**Computed lattice parameter a and density for crystals with the fluorite structure**

For 15 crystals with the fluorite structure, the lattice parameter a and density were calculated with LDA using SIESTA, and the results are collected in the table below. The mean atomic mass requires no calculation. It is obtained from the formula of each crystal.

```
crystal  mean atomic mass (u)  a (Å)  density (g/cm³)
WO2                     71.95   3.44            12.48
HfO2                    70.16   4.99            11.25
TiAl2                   33.94   6.13             2.94
GeF2                    36.88   5.40             4.67
AuSb2                  146.83   6.75             9.50
FeSi2                   37.34   5.32             4.95
CaCl2                   36.99   6.51             2.67
CaH2                    14.03   5.30             1.87
SrBr2                   82.48   7.21             4.39
PtSn2                  144.17   6.44            10.76
SnF2                    52.24   5.70             5.61
PbF2                    81.73   5.83             8.24
TiH2                    16.63   4.34             4.04
IrSi2                   82.80   5.65             9.14
SiO2                    20.03   4.51             4.34
```

- Among these crystals, the density is highest for WO2 (12.48 g/cm³) and lowest for CaH2 (1.87 g/cm³).
- As a general tendency, rather than a rule, the crystals with a higher mean atomic mass are also those with a higher density.
- AuSb2 departs from this tendency: its mean atomic mass is higher than that of WO2 (146.83 u against 71.95 u), yet its density is lower (9.50 g/cm³ against 12.48 g/cm³).
- The volume per atom of AuSb2 is 25.654 Å³, compared with 9.572 Å³ for WO2. This alone explains why AuSb2 is the less dense of the two despite its heavier atoms, since density is obtained by dividing the mean atomic mass by the volume per atom.
- As one element is replaced by its heavier group neighbours (GeF2 4.67 g/cm³, SnF2 5.61 g/cm³, PbF2 8.24 g/cm³), the density grows steadily.
- Among the 3 crystals that contain oxygen, the density averages 9.36 g/cm³, whereas the remaining crystals average 5.73 g/cm³.